**Table of minimum direct gap and ionisation energy for films with (010) faces that contain arsenic**

The minimum direct gap and ionisation energy of 8 films with (010) faces that contain arsenic are given in the table. All of them were obtained from calculations with r2SCAN in GPAW. The structures were not relaxed with the same method. That step had been done with PBE beforehand.

```
crystal           crystal structure    film  minimum direct gap (eV)  ionisation energy (eV)
Al3GaAs3P(010)                   Cm   8.0 Å                    1.806                   5.652
AlIn4As5(010)                    Cm   4.3 Å                    1.965                   5.451
Ga5SbAs4(010)                    Cm   4.1 Å                    1.914                   5.418
Al2Ga2InAs5(010)                 Cm   8.2 Å                    1.650                   5.406
AlGa5As6(010)                    Cm   6.1 Å                    0.858                   5.402
Ga3As2P(010)                   Imm2  18.0 Å                    1.402                   5.271
AlGaInAs3(010)                 Imm2  10.4 Å                    1.312                   5.239
In4SbAsP2(010)                   Cm   6.6 Å                    1.019                   5.183
```

Of the crystals in the table, Al3GaAs3P(010) has the highest ionisation energy (5.652 eV) and In4SbAsP2(010) the lowest ionisation energy (5.183 eV). There is a tendency for a higher ionisation energy to go with a larger minimum direct gap. It is a tendency, not a strict rule. The tendency does not hold for AlGa5As6(010) and AlGaInAs3(010). Although AlGa5As6(010) has a higher ionisation energy (5.402 eV against 5.239 eV), its minimum direct gap (0.858 eV) is smaller than that of AlGaInAs3(010) (1.312 eV). The ionisation energy is almost identical for Al2Ga2InAs5(010) and AlGa5As6(010), at 5.406 eV and 5.402 eV. Their minimum direct gap is not: 1.650 eV for Al2Ga2InAs5(010) and 0.858 eV for AlGa5As6(010). If you separate out the 5 crystals that contain aluminium, their mean ionisation energy is 5.430 eV, compared with 5.291 eV for the rest.